For 7 tellurium vacancies, defect formation energy and gap between filled and empty levels were computed with PBEsol, using the unnamed code, and are collected below.

```
crystal        crystal structure                                                defect  defect formation energy (eV)  gap between filled and empty levels (eV)
GeSnBi4Te4Se4                  –     Te vacancy (site 4 of 4), sheet, cell of 27 atoms                         1.770                                     0.000
Cd3TeSe2                  Cmc2_1                          Te vacancy, cell of 35 atoms                         2.588                                     1.145
Ge2BiSb3Te8                   P1            Te vacancy (site 1 of 8), cell of 27 atoms                         0.673                                     0.000
Zn5Te2S3                      C2                          Te vacancy, cell of 39 atoms                         2.937                                     1.743
Zn5CdTe6                      Cm            Te vacancy (site 5 of 6), cell of 23 atoms                         2.699                                     1.090
MgZn4Te5                     R3m            Te vacancy (site 3 of 5), cell of 29 atoms                         2.833                                     1.246
MgCdTe2                     P3m1  Te vacancy (next to 3 Cd and 1 Mg), cell of 35 atoms                         2.784                                     1.228
```

Sorting by gap between filled and empty levels roughly sorts by defect formation energy as well, with a larger gap between filled and empty levels usually meaning a higher defect formation energy. Compared with the Te vacancy in Zn5CdTe6, the Te vacancy in Cd3TeSe2 has a larger gap between filled and empty levels, 1.145 eV against 1.090 eV, and nevertheless a lower defect formation energy, 2.588 eV against 2.699 eV. Averaged over the 3 crystals that contain zinc, the gap between filled and empty levels is 1.360 eV. The remaining crystals average 0.593 eV. For the defect energies, atoms are exchanged with the pure elements and the defects are neutral.